This table covers 19 crystals of four elements. The columns give maximum zone-centre phonon frequency without LO shift, band gap and mean nearest-neighbour distance, calculated with LDA using SIESTA 5.4.2. The mean atomic mass is not a result of the calculations. It follows from the formula.

| crystal | structure | max. phonon at Γ, no LO shift (cm⁻¹) | band gap (eV) | mean atomic mass (u) | mean nearest-neighbour distance (Å) |
|---|---|---|---|---|---|
| Hf4CoIr3Sb4 | P-43m | 236.65 | 1.3 | 153 | 2.63 |
| Hg4TeSe2S | P3m1 | 275.12 | 0.0 | 140 | 2.62 |
| W2Te2SeS | P3m1 | 396.04 | 0.2 | 122 | 2.56 |
| GaGe2SbTe5 | P3m1 | 178.45 | 0.0 | 108 | 2.90 |
| Cs2Pb2Br3Cl3 | Cm | 232.81 | 1.9 | 103 | 2.98 |
| PbBiClO2 | Cmcm | 537.50 | 1.8 | 97 | 2.48 |
| AlGa2InSb4 | Cm | 316.74 | 0.0 | 96 | 2.66 |
| Ga2In2TeSe3 | P3m1 | 268.05 | 0.0 | 92 | 2.58 |
| AlIn2Sb2N | I-4m2 | 365.05 | 0.0 | 86 | 2.44 |
| In2AgAuS4 | I-4 | 319.69 | 0.0 | 83 | 2.47 |
| Al2InSb2As | P3m1 | 332.70 | 0.0 | 81 | 2.61 |
| MgScSe2I | I-4m2 | 312.66 | 1.7 | 71 | 2.62 |
| Cu2HgGeS4 | I-42m | 380.04 | 0.2 | 66 | 2.29 |
| Sr2HfPbO6 | C2/m | 751.25 | 2.1 | 66 | 2.14 |
| ScNbPb2O6 | Pmm2 | 756.67 | 2.2 | 65 | 2.05 |
| Ba2ScTaO6 | P4/mmm | 776.46 | 0.9 | 60 | 2.15 |
| Cu2ZnSnS4 | I-4 | 352.03 | 0.3 | 55 | 2.28 |
| LiScBi2O7 | C2 | 617.25 | 0.7 | 53 | 2.01 |
| Mg2ZnAsP | P3m1 | 354.74 | 0.7 | 44 | 2.56 |

Where the mean nearest-neighbour distance is larger, the maximum zone-centre phonon frequency without LO shift is usually lower. The tendency does not hold for W2Te2SeS and Cu2ZnSnS4. W2Te2SeS has a larger mean nearest-neighbour distance (2.56 Å vs. 2.28 Å). Its maximum zone-centre phonon frequency without LO shift is nonetheless higher (396.04 cm⁻¹ vs. 352.03 cm⁻¹). A further exception is AlGa2InSb4 compared with Ga2In2TeSe3. The mean nearest-neighbour distance of AlGa2InSb4 is larger: 2.66 Å versus 2.58 Å. Its maximum zone-centre phonon frequency without LO shift is still higher: 316.74 cm⁻¹ versus 268.05 cm⁻¹. The highest maximum zone-centre phonon frequency without LO shift belongs to Ba2ScTaO6. The lowest belongs to GaGe2SbTe5.

The band gaps here come from LDA. They are usually smaller than measured values.